This table covers 16 crystals that contain yttrium. Its columns show the mean nearest-neighbour distance and Debye temperature. Each value is the result of a calculation with SevenNet-0, done in SevenNet.

| crystal | structure | mean nearest-neighbour distance (Å) | elastic Debye temperature (K) |
|---|---|---|---|
| Y2Si2O7 | Fd-3m | 1.913 | 696.5 |
| YSc2Al2N5 | R3m | 2.193 | 614.5 |
| YSc4InN6 | C2/m | 2.254 | 608.1 |
| YGa3N4 | Pm-3m | 2.252 | 586.7 |
| YScSi2O7 | C2/m | 1.741 | 569.0 |
| YAl2Ga2InN6 | Cm | 1.966 | 489.8 |
| Y2Al2GaInN6 | P1 | 2.002 | 462.5 |
| Y2O3 | R-3c | 2.253 | 462.5 |
| Y2TaNbO8 | C2 | 1.979 | 435.1 |
| LaLuYAlO6 | R3 | 2.071 | 413.9 |
| Y3InP2N2 | P4/mmm | 2.651 | 396.5 |
| LuY2Bi3O9 | P31m | 2.308 | 264.3 |
| Li3Y | Fm-3m | 3.133 | 250.7 |
| La3YTe4O4 | C2 | 2.564 | 249.5 |
| LaYTe2O2 | Aea2 | 2.552 | 247.1 |
| YBi2 | Cmce | 3.195 | 127.7 |

At the top for Debye temperature stands Y2Si2O7, with 696.5 K. At the bottom stands YBi2, with 127.7 K. There is a clear trend. A higher Debye temperature tends to come with a smaller mean nearest-neighbour distance. A few crystals may break it.

The tendency does not hold for YSc4InN6 and Y2TaNbO8. With 608.1 K against 435.1 K, YSc4InN6 has the higher Debye temperature, but with 2.254 Å against 1.979 Å, its mean nearest-neighbour distance is larger. A further case involves YSc2Al2N5 and YAl2Ga2InN6. With a Debye temperature of 614.5 K, YSc2Al2N5 is ahead of YAl2Ga2InN6, which has 489.8 K. But the mean nearest-neighbour distance of YSc2Al2N5 comes to 2.193 Å, and that of YAl2Ga2InN6 to 1.966 Å. So the mean nearest-neighbour distance of YSc2Al2N5 is larger. 3 crystals in the table contain scandium. Their mean Debye temperature is 597.2 K. For the rest, it is 391.0 K.

One caution applies. Some of these crystals exist only on paper, and calculations like these do not reveal which ones can be made.